Using VASP 6.6.1 at the PBE level, we obtained the work function and surface energy of 19 films with (001) faces, as listed below.

```
crystal        crystal structure    film  work function (eV)  surface energy (J/m²)
Mo(001)                      bcc  12.6 Å                 3.8                    3.2
KFeSe2(001)                 C2/c  10.4 Å                 4.5                    0.4
Nb(001)                      bcc   6.6 Å                 3.6                    2.6
TiMo2Si6(001)               C222  19.5 Å                 4.3                    2.1
CdAg2(001)                  Immm  13.5 Å                 4.1                    0.8
OsSi(001)                  P2_13  12.0 Å                 4.9                    2.7
CoSi(001)                  P2_13  11.1 Å                 4.5                    1.9
TaSi2(001)                I4/mmm   8.2 Å                 4.1                    1.9
NbWMo(001)                  Cmcm   9.1 Å                 4.5                    2.7
CdO(001)               rock salt  16.7 Å                 5.0                    0.5
VC(001)                rock salt  10.4 Å                 4.3                    1.2
ZrAs2(001)                  Pnma  18.2 Å                 4.3                    1.2
AlNi(001)                   Pmmn   5.1 Å                 3.8                    1.2
Tc(001)                      fcc  15.5 Å                 4.5                    3.0
PtGe(001)                   Pnma   9.3 Å                 4.6                    1.1
Zn2As3I(001)                C2/c  11.6 Å                 4.7                    0.6
TiN(001)               rock salt   6.4 Å                 2.9                    1.2
Co(001)                      fcc  19.4 Å                 4.6                    2.5
Ta4N5(001)                  I4/m   8.6 Å                 3.1                    1.5
```

Among the crystals listed, the highest surface energy is found for Mo(001), at 3.2 J/m², while KFeSe2(001) has the lowest, at 0.4 J/m². Within this set, the surface energy shows no evident dependence on the work function. Separating the 3 crystals that contain molybdenum from the rest gives mean surface energies of 2.7 J/m² and 1.5 J/m², respectively.